# Volume per atom and density of crystals that contain nitrogen

We consider 10 crystals that contain nitrogen. Their volume per atom and density were calculated at the RPBE level with Quantum ESPRESSO and are listed in the table. The mean atomic mass in the table is not a result of the calculations but follows directly from the formula.

| crystal | structure | volume per atom (Å³) | mean atomic mass (u) | density (g/cm³) |
|---|---|---|---|---|
| InN | zinc blende | 16.365 | 64.4 | 6.5 |
| AlIn3N4 | P3m1 | 14.894 | 53.4 | 6.0 |
| YAlN2 | P3m1 | 14.717 | 36.0 | 4.1 |
| InAlN2 | P3m1 | 13.444 | 42.5 | 5.2 |
| AlGaInN3 | P3m1 | 12.955 | 42.3 | 5.4 |
| GaAlN2 | P-4m2 | 11.350 | 31.2 | 4.6 |
| NbN | rock salt | 10.906 | 53.5 | 8.1 |
| WN | WC type | 10.471 | 98.9 | 15.7 |
| ScAlN2 | R-3m | 10.142 | 25.0 | 4.1 |
| AlInB2N4 | P3m1 | 9.575 | 27.4 | 4.8 |

As a rule, though not without exceptions, the crystals with the higher densities also show the higher mean atomic masses. Compared with YAlN2, AlInB2N4 has a higher density (4.8 g/cm³ versus 4.1 g/cm³) but a mean atomic mass that is lower (27.4 u versus 36.0 u), contrary to the general tendency. Density is the mean atomic mass divided by the volume per atom. Compared with AlInB2N4, YAlN2 has the heavier atoms but also the larger volume per atom, 14.717 Å³ against 9.575 Å³. The larger volume is what makes YAlN2 the less dense crystal. The 7 crystals that contain aluminium have a mean density of 4.9 g/cm³, the others one of 10.1 g/cm³.